Results for aluminium vacancies: maximum shift of a host atom, outward shift of the neighbours and maximum gap near the Fermi level

The following table gives the maximum shift of a host atom, outward shift of the neighbours and maximum gap near the Fermi level of 13 aluminium vacancies. Every value in it was calculated with r2SCAN in VASP 6.6.1.

```
crystal       crystal structure                                                defect  max. shift of a host atom (Å)  mean outward shift of neighbours (Å)  max. gap near the Fermi level (eV)
Mg3Al2O6                    R3m            Al vacancy (6-fold site), cell of 43 atoms                          0.299                                  0.28                                 3.6
Al2InN3                  Cmc2_1            Al vacancy (site 1 of 2), cell of 23 atoms                          0.269                                  0.24                                 0.5
LuAl3O6                      R3            Al vacancy (site 1 of 3), cell of 39 atoms                          0.466                                  0.20                                 5.2
Al2O3                      R-3c                          Al vacancy, cell of 39 atoms                          0.271                                  0.16                                 6.2
Y2ScAlO6                    R-3                          Al vacancy, cell of 39 atoms                          0.547                                  0.15                                 4.3
AlInS3                      R3c                          Al vacancy, cell of 29 atoms                          0.238                                  0.09                                 2.0
AlBN2                       R3m                          Al vacancy, cell of 63 atoms                          0.165                                  0.03                                 1.8
AlCl3                         –                   Al vacancy, sheet, cell of 31 atoms                          0.732                                  0.00                                 3.0
Al5InSb6                     Pm            Al vacancy (site 5 of 5), cell of 23 atoms                          0.202                                 -0.11                                 1.0
AlBAs2               I2_12_12_1            Al vacancy (site 2 of 2), cell of 31 atoms                          0.252                                 -0.12                                 0.5
Al2Ga3Sb3As2                R3m  Al vacancy (next to 3 As and 1 Sb), cell of 29 atoms                          0.573                                 -0.16                                 0.3
AlGa2Sb3                   P3m1                          Al vacancy, cell of 23 atoms                          0.280                                 -0.23                                 0.4
Al4GaSb2As3                Imm2  Al vacancy (next to 2 As and 2 Sb), cell of 29 atoms                          0.445                                 -0.25                                 0.5
```

At one end of the range in maximum gap near the Fermi level stands the Al vacancy in Al2O3 with 6.2 eV, at the other the Al vacancy in Al2Ga3Sb3As2 with 0.3 eV. Broadly, I see outward shift of the neighbours and maximum gap near the Fermi level rising and falling together here, in the sense that a larger outward shift of the neighbours tends to come with a larger maximum gap near the Fermi level. I would point to the Al vacancy in Al2InN3 and the Al vacancy in AlCl3 as a case that goes against this. Although the Al vacancy in Al2InN3 has the larger outward shift of the neighbours (0.24 Å, compared with 0.00 Å), its maximum gap near the Fermi level (0.5 eV) is smaller than that of the Al vacancy in AlCl3 (3.0 eV). Another exception I want to point out is the Al vacancy in Mg3Al2O6 against the Al vacancy in Al2O3: the Al vacancy in Mg3Al2O6 has the larger outward shift of the neighbours (0.28 Å versus 0.16 Å), but its maximum gap near the Fermi level of 3.6 eV is smaller than the 6.2 eV of the Al vacancy in Al2O3. Of the crystals in the table, 4 contain oxygen. Their mean maximum gap near the Fermi level is 4.8 eV, against 1.1 eV for the remaining ones.